Listed below are 9 films that contain sulfur with their ionisation energy, electron affinity and minimum direct gap, as calculated with WC in GPAW. The geometries used here came from an earlier relaxation with PBE.

```
crystal	crystal structure	film	ionisation energy (eV)	electron affinity (eV)	minimum direct gap (eV)
SnPb2SeS2(11-20)	P3m1	6.4 Å	4.35	3.769	0.8
KBiS2(11-20)	R-3m	4.2 Å	4.45	2.203	2.3
BiS2(001)	C2/m	13.2 Å	4.91	3.804	1.3
Cd2HgSeS2(11-20)	P3m1	4.3 Å	5.82	4.137	1.7
Zn2SeS(11-20)	R3m	5.9 Å	5.91	3.755	2.2
SnS2(110)	Fd-3m	7.9 Å	6.02	5.113	0.9
ZnS(11-20)	wurtzite	5.8 Å	6.33	3.605	2.7
CaSO4(110)	F-43m	9.1 Å	6.64	2.440	4.2
Si5S2O8(0001)	–	9 Å, S at the surface	7.12	4.273	2.8
```

The table showed a tendency for crystals of larger minimum direct gap to have a higher ionisation energy. Compared with SnS2(110), KBiS2(11-20) had a larger minimum direct gap, 2.3 eV against 0.9 eV, but a lower ionisation energy, 4.45 eV against 6.02 eV, contrary to the tendency. CaSO4(110) showed the largest minimum direct gap in the table (4.2 eV), while the smallest minimum direct gap, 0.8 eV, was found for SnPb2SeS2(11-20).